Computed values of ionisation energy and minimum direct gap for films with (110) faces

For 9 films with (110) faces, the ionisation energy and minimum direct gap were calculated with HSE06, using Quantum ESPRESSO 7.5. The results are given in the table below. The crystal structures had been relaxed with r2SCAN before these calculations.

| crystal | crystal structure | film | ionisation energy (eV) | minimum direct gap (eV) |
|---|---|---|---|---|
| Si(110) | Ia-3 | 9.3 Å, H-capped | 4.9 | 1.18 |
| BP(110) | zinc blende | 16.0 Å | 6.0 | 2.32 |
| NaHS(110) | P2_1/m | 8.7 Å | 5.7 | 4.31 |
| CsH(110) | CsCl type | 13.1 Å | 3.4 | 3.48 |
| NbN(110) | I4_1md | 7.1 Å | 2.9 | 0.52 |
| LiCl(110) | rock salt | 9.0 Å | 7.5 | 6.15 |
| Ba2S3(110) | I4_1md | 8.3 Å | 5.0 | 3.17 |
| SrH2(110) | fluorite | 8.3 Å | 4.0 | 2.61 |
| LaVO4(110) | I4_1/amd | 5.3 Å | 8.2 | 4.84 |

Crystals with a larger minimum direct gap tend to have a higher ionisation energy as well. One exception concerns CsH(110) and BP(110). The minimum direct gap is larger for CsH(110) (3.48 eV) than for BP(110) (2.32 eV), while the ionisation energy of CsH(110), at 3.4 eV, is lower than that of BP(110), at 6.0 eV. Among these crystals, the ionisation energy of LaVO4(110) is the highest, at 8.2 eV. That of NbN(110) is the lowest, at 2.9 eV.